Calculated volume per atom and density of crystals of space group P3m1

Calculations with PBE in CP2K yield the volume per atom and density of the 9 crystals of space group P3m1 in the table. No calculation is needed for the mean atomic mass, which follows from the formula.

| crystal | volume per atom (Å³) | density (g/cm³) | mean atomic mass (u) |
|---|---|---|---|
| Si3GeC2 | 13.2 | 3.78 | 30.15 |
| Mg2ZnCdO4 | 13.6 | 4.44 | 36.30 |
| Si2Ge2SnC | 20.2 | 4.55 | 55.36 |
| Ga2AsN | 17.6 | 5.39 | 57.09 |
| AlGa5Sb3P3 | 25.4 | 4.54 | 69.48 |
| WPN | 12.4 | 10.18 | 76.27 |
| Ga2In2As3P | 26.1 | 4.96 | 78.10 |
| In6As5N | 27.5 | 5.42 | 89.79 |
| AlIn2Sb3 | 34.6 | 4.98 | 103.65 |

In the table, the highest density belongs to WPN (10.18 g/cm³) and the lowest density to Si3GeC2 (3.78 g/cm³). On the whole, the density rises with the mean atomic mass, though not in every case. The tendency does not hold for AlIn2Sb3 and WPN: the mean atomic mass of AlIn2Sb3 is higher (103.65 u against 76.27 u), but its density, 4.98 g/cm³, is lower than that of WPN, 10.18 g/cm³. AlIn2Sb3 owes its lower density relative to WPN to the room its atoms take up: 34.6 Å³ per atom, compared with 12.4 Å³. Since density is mass per atom over volume per atom, this outweighs the heavier atoms. The mean density is 7.00 g/cm³ for the 3 crystals that contain nitrogen and 4.54 g/cm³ for all others.